Calculated values of surface energy, work function and density of states near the Fermi level for 18 films that contain niobium follow. Method: PBE, program: VASP.

| crystal | crystal structure | film | surface energy (J/m²) | work function (eV) | DOS within 0.2 eV of the Fermi level (states/eV per atom) |
|---|---|---|---|---|---|
| TaNbC(11-20) | P3m1 | 6.3 Å | 3.30 | 3.493 | 0.945 |
| Nb6C5(110) | C2/m | 13.6 Å | 2.68 | 3.307 | 0.444 |
| HfNbO4(100) | Pmmn | 5.4 Å | 1.23 | 3.329 | 0.312 |
| Ti3Nb(100) | I4/mmm | 4.0 Å | 1.60 | 4.110 | 1.463 |
| Nb2WCN2(11-20) | P3m1 | 4.4 Å | 3.04 | 3.999 | 0.756 |
| Hf2NbN3(10-10) | P-3m1 | 5.5 Å | 2.37 | 4.109 | 0.676 |
| NbW(001) | P2_1/m | 15.9 Å | 2.74 | 3.700 | 0.797 |
| Nb2AsP(100) | Imm2 | 5.1 Å | 2.37 | 4.559 | 0.813 |
| HfNbW2C3(11-20) | R3m | 7.9 Å | 2.88 | 3.707 | 0.527 |
| NbB(001) | Cmcm | 4.8 Å | 3.26 | 3.669 | 0.399 |
| Ta4NbC5(100) | C2/m | 4.6 Å | 3.48 | 4.463 | 0.463 |
| Ti4NbN5(100) | I4/m | 6.8 Å | 1.74 | 2.990 | 0.500 |
| TiTa2NbC4(11-20) | R3m | 4.7 Å | 3.43 | 4.019 | 0.641 |
| Nb2CO(10-10) | R-3m | 5.5 Å | 1.92 | 4.532 | 0.496 |
| NbIr3(111) | Cu3Au type | 6.8 Å | 2.58 | 5.138 | 0.855 |
| NbC(10-10) | P6_3/mmc | 9.6 Å | 2.00 | 3.807 | 0.576 |
| Ti3NbAl2C2(11-20) | P3m1 | 4.6 Å | 2.45 | 3.734 | 0.787 |
| Ti3NbN4(110) | P4/mmm | 6.5 Å | 1.20 | 2.861 | 0.447 |

Ta4NbC5(100) has the highest surface energy in the table, 3.48 J/m², and Ti3NbN4(110) the lowest, 1.20 J/m². Sorting by work function gives no recognizable pattern in surface energy. Averaged over the 3 crystals that contain tantalum, the surface energy is 3.40 J/m². The remaining entries average 2.27 J/m². A pair close in work function is Ta4NbC5(100) and Nb2CO(10-10) (4.463 eV, 4.532 eV). Their surface energies are 3.48 J/m² and 1.92 J/m².